Comparing maximum atomic spin moment and maximum gap near the Fermi level across point defects in crystals that contain tin

This table lists the maximum atomic spin moment and maximum gap near the Fermi level of 8 point defects in crystals that contain tin. The values were calculated with r2SCAN in the unnamed plane-wave code. The crystal structures had been relaxed with PBE before these calculations.

```
crystal        crystal structure                        defect  max. spin moment of an atom (μB)  max. gap near the Fermi level (eV)
TiMn2SnO6                     R3    Bi-doped, cell of 40 atoms                               4.1                                 1.2
Mg2Zn3SnSe3S3               P31m    As-doped, cell of 36 atoms                               0.2                                 0.5
Na2CoSnO4                   C2/m    Al-doped, cell of 32 atoms                               2.4                                 0.5
SiGeSn2O8                   Cmm2    Bi-doped, cell of 48 atoms                               0.1                                 0.6
HfZn2SnO6                     R3  Hf vacancy, cell of 39 atoms                               0.5                                 2.6
Cd2SnO4                     Pbam    Cu-doped, cell of 28 atoms                               0.7                                 0.6
SiGeSnN4                      Pm     V-doped, cell of 28 atoms                               0.7                                 1.2
Ba2TiSnO6                   Amm2  Ba vacancy, cell of 29 atoms                               0.2                                 2.3
```

The maximum gap near the Fermi level does not show a clear connection to the maximum atomic spin moment here.